For 10 crystals that contain selenium, I give the mean nearest-neighbour distance and density below. These are calculated values, obtained with PBE as implemented in CP2K.

| crystal | structure | mean nearest-neighbour distance (Å) | density (g/cm³) |
|---|---|---|---|
| Sn4Te3Se | Pm-3m | 3.1796 | 6.05 |
| CdPb3Se4 | C2/m | 2.9796 | 7.61 |
| LiNbSe3 | R-3c | 2.5578 | 4.83 |
| ZrHfSe4 | Pc | 2.6595 | 6.90 |
| MgPtSe2 | C2/m | 2.5809 | 7.20 |
| Zn2Cd3Te2Se2S | Cm | 2.5737 | 5.26 |
| In8Te6SeS | Cmm2 | 2.9413 | 5.65 |
| Zn3SeS2 | P3m1 | 2.3783 | 4.39 |
| Zn3CdSe2S2 | P3m1 | 2.4500 | 4.70 |
| Cd7Te5Se2 | R3m | 2.7936 | 5.42 |

Crystals with a larger mean nearest-neighbour distance mostly have a higher density as well, though not in every case. I note an exception in In8Te6SeS and MgPtSe2. The mean nearest-neighbour distance is 2.9413 Å for In8Te6SeS and 2.5809 Å for MgPtSe2, and the density is 5.65 g/cm³ and 7.20 g/cm³, so the density of In8Te6SeS is lower.